All the values in the table below come from calculations, not measurements: PET-OMAD-S in UPET 0.3.1 was used to work out the distance to the site's neighbours and change in volume per atom of 13 point defects in crystals that contain aluminium.

```
crystal    crystal structure                                                              defect  mean distance to neighbours (Å)  change in volume (%)
Al5GaAs6                Pmm2                                          Si-doped, cell of 24 atoms                             2.41                 0.338
Al2SbAs                  R3m                                                            6.25% Si                             2.42                -0.705
Al4SbAs2P              P-42m                                          Se-doped, cell of 32 atoms                             2.58                 0.744
TiAlCu2              Heusler                                          Zr-doped, cell of 32 atoms                             2.67                 1.458
Al7Sb6As                 R3m                                                            14.3% Zn                             2.63                -0.806
Al7GaP8                   Pm                                          Ge-doped, cell of 32 atoms                             2.42                 1.153
Al2Cu                  P-3m1  Li-doped, +2% biaxial strain in the (0001) plane, cell of 27 atoms                             2.74                 1.045
AlIn3N4                   Pm                                          Ge-doped, cell of 32 atoms                             1.92                 0.425
AlGaMo6                 Pm-3                                          Zn-doped, cell of 32 atoms                             2.74                -0.134
Al                       fcc                                                            6.25% Pb                             3.00                 6.566
Al5Ag                   C2/m                                          Zn-doped, cell of 36 atoms                             2.83                -0.288
TiNbAlC                P-6m2                                                             12.5% N                             2.12                -0.498
AlAg2BS4                 I-4                                          Zn-doped, cell of 40 atoms                             2.28                 2.602
```

If you compare the change in volume per atom with the distance to the site's neighbours, you will not find any clear pattern here. The largest change in volume per atom in this table is that of Al with 6.25% Pb, 6.566 %, while the smallest is that of Al7Sb6As with 14.3% Zn, -0.806 %.